The table lists the density, formation energy and volume per atom of 10 crystals of space group C2/m that contain iridium, as calculated with PBEsol in VASP. The mean atomic mass column follows directly from the formula, not from the calculations.

```
crystal     density (g/cm³)  formation energy (eV/atom)  volume per atom (Å³)  mean atomic mass (u)
Li2IrS3               4.014                       -0.34                  20.8                 50.38
Ir3RuSi8              8.237                       -0.50                  15.2                 75.20
AgPt2Ir              18.988                        0.19                  15.1                172.56
Mn2PdIr              12.621                       -0.03                  13.4                102.13
Co2NiIrSi8            6.204                       -0.56                  13.2                 49.45
Al3Rh2Ir             10.031                       -1.05                  13.2                 79.83
Sr3Ir2O7              7.981                       -1.86                  13.2                 63.27
Co2PtIr              16.391                        0.04                  12.8                126.29
Co6Ir                11.779                        0.05                  11.0                 77.97
IrRu3O8               8.324                       -1.10                  10.4                 51.95
```

A tendency is seen for the mean atomic mass to be higher in crystals whose density is higher. An exception is Co2NiIrSi8: its density is higher than that of Li2IrS3 (6.204 g/cm³ against 4.014 g/cm³), yet its mean atomic mass is lower (49.45 u against 50.38 u). For Li2IrS3, heavier atoms are combined with a lower density than for Co2NiIrSi8. The explanation lies in the volume per atom, which is 20.8 Å³ for Li2IrS3 and only 13.2 Å³ for Co2NiIrSi8. The highest density in the table is found for AgPt2Ir (18.988 g/cm³), the lowest for Li2IrS3 (4.014 g/cm³).